### A table of films that contain gallium with their mean nearest-neighbour distance and surface energy

Below are 9 films that contain gallium. Their mean nearest-neighbour distance and surface energy come from SevenNet-l3i5 calculations carried out in SevenNet 0.13.0.

```
crystal            crystal structure    film  mean nearest-neighbour distance (Å)  surface energy (J/m²)
GaMo4Se8(001)                  F-43m  15.2 Å                                2.473                  0.243
AlGaAg2As2I2(100)                 C2   9.2 Å                                2.535                  0.343
GaInSbAs(11-20)                 P3m1   8.7 Å                                2.563                  0.396
Ga2InAs3(11-20)                 P3m1   4.2 Å                                2.463                  0.399
GaInAs2(11-20)                  P3m1  10.5 Å                                2.522                  0.406
GaP(11-20)                  wurtzite  15.3 Å                                2.359                  0.621
Al4GaAs5(11-20)                  R3m   8.1 Å                                2.457                  0.639
Al2Ga3P5(11-20)                  R3m   3.9 Å                                2.316                  0.650
Al2GaInN4(11-20)                P3m1   6.5 Å                                1.886                  1.470
```

Among these crystals, GaMo4Se8(001) has the lowest surface energy, 0.243 J/m², while that of Al2GaInN4(11-20) is highest, 1.470 J/m². Comparing any two crystals, the one with the higher surface energy usually has the smaller mean nearest-neighbour distance.

For GaInSbAs(11-20) and GaMo4Se8(001), the surface energy is 0.396 J/m² and 0.243 J/m², and the mean nearest-neighbour distance is 2.563 Å and 2.473 Å. Here the crystal with the higher surface energy has the larger mean nearest-neighbour distance, against the tendency. A mean surface energy of 0.775 J/m² holds for the 4 crystals that contain aluminium, against 0.413 J/m² for the rest.